Here we gather the calculated net spin moment per atom and degree of spin polarisation near the Fermi level of 8 crystals that contain gallium. Every value was obtained with PBE using the unnamed plane-wave code.

```
crystal      structure  net moment per atom (μB)  degree of spin polarisation (%)
GaFe3C           Pm-3m                     0.644                               54
GaFe3       Cu3Au type                     1.749                               35
GaInFeO4           R3m                     0.594                               93
MnGaInO4           R3m                     0.703                               74
GaTlCo4Re2        R-3m                     0.465                               11
Cr2GaAuO4         C2/m                     0.725                               27
V3Ga2Fe3N2       P-4m2                     0.341                               31
MnGaCo2        Heusler                     1.028                               68
```

Comparing the degree of spin polarisation near the Fermi level with the net spin moment per atom across the table, we find no consistent pattern connecting them. Calculations like these leave open whether every crystal listed here can be made. Some of them exist only on paper.